**A look at density of states near the Fermi level and maximum atomic spin moment across point defects in crystals that contain iron**

So what's in the table: 12 point defects in crystals that contain iron, with density of states near the Fermi level and maximum atomic spin moment for each, worked out using PBE in SIESTA. The geometries come from an earlier relaxation with PBEsol.

| crystal | crystal structure | defect | DOS within 0.4 eV of the Fermi level (states/eV per atom) | max. spin moment of an atom (μB) |
|---|---|---|---|---|
| Sc2FeSO3 | P-6m2 | Sb-doped, cell of 28 atoms | 0.2 | 3.63 |
| Al2FeB6 | C2/m | B-on-Al antisite, cell of 27 atoms | 0.3 | 1.98 |
| Li2Fe2AsP | P4mm | Co-doped, cell of 24 atoms | 0.4 | 0.56 |
| AlFe2O4 | spinel | Pb-doped, cell of 28 atoms | 0.5 | 3.84 |
| Fe3Co3O8 | R-3m | Ni-doped, cell of 28 atoms | 0.6 | 3.59 |
| FeSb3 | Im-3 | Bi-doped, cell of 32 atoms | 0.7 | 1.03 |
| Fe3Co | Pmma | 25% Ni | 0.7 | 2.73 |
| Fe3PdN | Pm-3m | 25% O | 0.8 | 2.62 |
| Fe2Co3Ni3 | P4mm | 16.7% Zn | 0.9 | 2.65 |
| Fe3Ni5PdPt3 | Pmmm | 10% Cu | 0.9 | 3.07 |
| FePd | R-3m | 6.25% Ni | 0.9 | 2.91 |
| Fe6PdPt | P4/mmm | 16.7% Ru | 1.2 | 2.74 |

The range of density of states near the Fermi level runs from 0.2 states/eV per atom for Sb-doped Sc2FeSO3 up to 1.2 states/eV per atom for Fe6PdPt with 16.7% Ru. There's no obvious trend connecting maximum atomic spin moment with density of states near the Fermi level in these data. Fe3Co with 25% Ni and Fe6PdPt with 16.7% Ru have nearly the same maximum atomic spin moment, 2.73 μB and 2.74 μB, but their density of states near the Fermi level differs clearly: 0.7 states/eV per atom against 1.2 states/eV per atom.